# Table of lattice parameter a, formation energy and band gap for crystals of space group C2 that contain oxygen

This data set lists the lattice parameter a, formation energy and band gap of 8 crystals of space group C2 that contain oxygen. All values were calculated with LDA in SIESTA 5.4.2.

```json
[
  {"crystal": "SiO2", "a (Å)": 7.56, "formation energy (eV/atom)": -3.04, "band gap (eV)": 6.588},
  {"crystal": "LiScBi2O7", "a (Å)": 7.19, "formation energy (eV/atom)": -1.77, "band gap (eV)": 0.662},
  {"crystal": "YInGe2O7", "a (Å)": 6.84, "formation energy (eV/atom)": -2.40, "band gap (eV)": 2.820},
  {"crystal": "CdGe2SnO7", "a (Å)": 6.80, "formation energy (eV/atom)": -1.77, "band gap (eV)": 1.753},
  {"crystal": "ScInSi2O7", "a (Å)": 6.53, "formation energy (eV/atom)": -3.06, "band gap (eV)": 3.577},
  {"crystal": "V2MnNiO7", "a (Å)": 6.10, "formation energy (eV/atom)": -2.28, "band gap (eV)": 0.000},
  {"crystal": "V2MnCrO7", "a (Å)": 6.09, "formation energy (eV/atom)": -2.51, "band gap (eV)": 0.000},
  {"crystal": "WC3O8", "a (Å)": 5.45, "formation energy (eV/atom)": -1.35, "band gap (eV)": 0.000}
]
```

At 7.56 Å, the lattice parameter a of SiO2 is the largest in the table, whereas that of WC3O8, at 5.45 Å, is the smallest. There is a broad tendency for a larger lattice parameter a to go with a larger band gap. LiScBi2O7 and ScInSi2O7 go against this tendency. The lattice parameter a of LiScBi2O7 is larger (7.19 Å compared with 6.53 Å), but its band gap, at 0.662 eV, is smaller than the 3.577 eV of ScInSi2O7.